**Table: band gap and ionisation energy for sheets that contain selenium**

All values below come from r2SCAN calculations in VASP and give the band gap and ionisation energy of 9 sheets that contain selenium. All structures were relaxed with r2SCAN+D3(BJ) before these calculations.

```
crystal	form	band gap (eV)	ionisation energy (eV)
AlSe	2 layers	1.78	5.2
GeAsSe	2 layers	2.10	5.9
Hf3SeS5	3 layers	1.41	6.5
In4Se3S	2 layers	1.60	6.0
InSe	2 layers	1.85	5.6
WMoSe4	single layer	1.60	5.4
WMoSe2S2	single layer	1.64	5.7
Sn3Se4S2	2 layers	1.15	6.4
Sb4Te5Se	2 layers	0.53	4.9
```

The ionisation energy ranges from 4.9 eV for Sb4Te5Se to 6.5 eV for Hf3SeS5. Sorted by band gap, the crystals show no clear pattern in ionisation energy. Averaged over the 4 crystals that contain sulfur, the ionisation energy is 6.2 eV. The others average 5.4 eV.